### Crystals that contain indium compared by band gap and effective hole mass

Calculations with rSCAN, run in GPAW, provide the band gap and effective hole mass of the 8 crystals that contain indium in the table below. PBE provides the relaxed crystal structures that these calculations start from. Unlike the other columns, the mean atomic mass comes from the formula alone, not from the calculations.

| crystal | structure | band gap (eV) | hole mass (mₑ) | mean atomic mass (u) |
|---|---|---|---|---|
| Al5InP6 | Cm | 2.13 | 0.43 | 36.30 |
| Al2InBN4 | Pm | 2.41 | 0.69 | 29.45 |
| AlGaInN3 | P3m1 | 1.11 | 0.61 | 42.26 |
| AlIn2As2P | Cm | 0.89 | 0.15 | 72.91 |
| InBN2 | P3m1 | 1.03 | 0.39 | 38.41 |
| AlGa4InAs6 | C222 | 0.69 | 0.11 | 72.52 |
| AlGaInP3 | Imm2 | 1.76 | 0.25 | 50.74 |
| Zn2In2O5 | P6_3/mmc | 1.15 | 2.40 | 48.93 |

The mean atomic mass and the effective hole mass tend to move in opposite directions: a higher mean atomic mass usually comes with a smaller effective hole mass. Zn2In2O5 runs against this tendency: its mean atomic mass is higher than that of Al5InP6 (48.93 u against 36.30 u), yet its effective hole mass is larger (2.40 mₑ against 0.43 mₑ). The effective hole mass ranges from 0.11 mₑ for AlGa4InAs6 to 2.40 mₑ for Zn2In2O5.